**Crystals that contain sulfur: formation energy, Debye temperature and shear modulus**

This page collects calculated formation energy, Debye temperature and shear modulus for 12 crystals that contain sulfur. The calculations were carried out in the unnamed plane-wave code at the PBEsol level.

\begin{tabular}{lrrr}
\hline
crystal & formation energy (eV/atom) & elastic Debye temperature (K) & shear modulus (GPa) \\
\hline
AgSbS (Pnma) & -0.0675 & 172.94 & 12.9 \\
Hg5TeSeS3 (R3m) & -0.1648 & 148.97 & 14.1 \\
ZnHg4S5 (I-4m2) & -0.3129 & 185.92 & 18.2 \\
GeSn3S8 (C2) & -0.3309 & 168.62 & 8.2 \\
Sn2SeS3 (R-3m) & -0.4173 & 264.97 & 25.5 \\
ReTeS (F-43m) & -0.4327 & 270.93 & 46.5 \\
Pb7Te2S5 (C2/m) & -0.4814 & 210.19 & 29.4 \\
CdPb3S4 (Pm-3m) & -0.5114 & 237.56 & 31.7 \\
Zn6SeS5 (P-4m2) & -0.7983 & 339.17 & 33.6 \\
NbVCS (R3m) & -0.8209 & 590.38 & 107.0 \\
AlInS3 (R3c) & -0.8280 & 384.54 & 39.4 \\
ScAlCu2SeS3 (P1) & -0.9497 & 273.78 & 19.2 \\
\hline
\end{tabular}

A tendency can be seen for the formation energy to be lower in crystals whose Debye temperature is higher. An exception is found for Sn2SeS3 and Pb7Te2S5: the Debye temperature of Sn2SeS3 is higher (264.97 K against 210.19 K), yet its formation energy is higher (-0.4173 eV/atom against -0.4814 eV/atom).

Whether every one of these crystals can actually be made is not shown by such calculations, and some are known only on paper.